**Films that contain sulfur: electron affinity, ionisation energy and band gap**

Below are 6 films that contain sulfur. For each, the table gives electron affinity, ionisation energy and band gap, calculated with revPBE in SIESTA 5.4.2. The geometry was not relaxed here. That step used PBE beforehand.

```
crystal	crystal structure	film	electron affinity (eV)	ionisation energy (eV)	band gap (eV)
LaSO(110)	Cmce	10.9 Å	1.458	3.35	1.892
KMnS2(001)	C2/c	4.9 Å	2.632	3.61	0.977
Zn2CdSeS2(100)	Imm2	4.0 Å	2.876	5.64	2.764
Pb4SeS3(10-10)	R-3m	4.9 Å	3.148	4.62	1.467
Pb2SeS(110)	P4/mmm	9.2 Å	3.471	4.32	0.848
Mn2HgS3(100)	Imm2	8.1 Å	4.091	4.44	0.350
```

Zn2CdSeS2(100) has the largest band gap in the table, at 2.764 eV. Mn2HgS3(100) has the smallest band gap, at 0.350 eV. Band gap and electron affinity tend to move in opposite directions. Where the band gap is larger, the electron affinity is mostly smaller. One exception is Zn2CdSeS2(100) compared with LaSO(110). The band gap of Zn2CdSeS2(100) is larger (2.764 eV against 1.892 eV). Its electron affinity, 2.876 eV, is still larger than the 1.458 eV of LaSO(110).